# Calculated maximum shift of a host atom and defect formation energy for a set of point defects in crystals that contain nickel

For each of 16 point defects in crystals that contain nickel, we calculated the maximum shift of a host atom and defect formation energy with MACE-MPA-0, using MACE 0.3.16.

```
crystal      crystal structure                                                                        defect  max. shift of a host atom (Å)  defect formation energy (eV)
HfNiSi                   I-4m2        Si vacancy, −0.75% biaxial strain in the (001) plane, cell of 23 atoms                          0.077                         3.913
Al2NiRu                 P4/mmm                                                  Al vacancy, cell of 31 atoms                          0.046                         3.350
Ti2CoNi2Si4               P3m1                          Ni vacancy (next to 5 Si and 3 Ti), cell of 35 atoms                          0.163                         2.011
CoNiSi2                 Pmn2_1  Si-on-Co antisite, −1.5% biaxial strain in the (100) plane, cell of 32 atoms                          0.230                         1.923
Ni20Sn3B6                Fm-3m                                                   B vacancy, cell of 28 atoms                          0.032                         1.821
Hf2Ni2Si3                 Cmcm                                             Ni interstitial, cell of 29 atoms                          0.371                         1.798
NiPd                      C2/m                         Pd vacancy (next to 10 Ni and 2 Pd), cell of 23 atoms                          0.079                         1.631
Nb2Al3Ni              P6_3/mmc                                           Al-on-Ni antisite, cell of 36 atoms                          0.129                         0.842
Mg3Ni20B6                Fm-3m                             Mg-on-Ni antisite (3-fold site), cell of 29 atoms                          0.237                         0.705
Sc2Ni2SnTe                 R3m                                           Sn-on-Te antisite, cell of 24 atoms                          0.045                         0.541
BaAl9FeNi                P-6m2                                             Ni interstitial, cell of 25 atoms                          0.618                         0.465
CoNiB2                    Amm2                                     B vacancy (site 2 of 2), cell of 23 atoms                          0.075                         0.411
Cs2CoNiCl6               P-3m1                                             Cs interstitial, cell of 31 atoms                          1.067                        -0.208
Al3NiRu                   I4mm                                           Ru-on-Ni antisite, cell of 25 atoms                          0.053                        -0.274
CoNiSiGe                Pmn2_1                                           Si-on-Ge antisite, cell of 32 atoms                          0.066                        -0.491
AlNi                      R-3m                                           Ni-on-Al antisite, cell of 32 atoms                          0.103                        -0.672
```

No clear relation between defect formation energy and maximum shift of a host atom shows up in this table. Here the defects carry no charge, and the energies refer to atoms taken from or given to the pure elements.